**Crystals of space group C2: band gap and volume per atom**

Collected here are 13 crystals of space group C2 together with their band gap and volume per atom, as calculated in SIESTA with RPBE.

```
crystal     band gap (eV)  volume per atom (Å³)
TiMoSi3Ge           0.000                  14.6
PdPtF8              0.512                  13.7
Cu4SiCO6            1.414                  15.3
Mg2C2S3O3           2.415                  19.6
Si2SnO6             3.011                  14.9
Si3SnO8             3.171                  15.6
Ti2GeO6             3.553                  18.2
Si6GeSnO16          3.597                  15.2
TiSi2O6             4.111                  15.0
Si2GeO6             4.263                  13.5
Zr2GeO6             4.401                  21.3
Si3GeO8             4.462                  14.7
ZrSi2O6             5.318                  16.4
```

At 21.3 Å³, the volume per atom of Zr2GeO6 is the largest in the table. At the other end stands Si2GeO6, whose volume per atom of 13.5 Å³ is the smallest. Knowing the band gap of one of these crystals tells us little about its volume per atom. The comparison of Zr2GeO6 with Si3GeO8 shows that a similar band gap (4.401 eV and 4.462 eV) does not imply a similar volume per atom (21.3 Å³ and 14.7 Å³).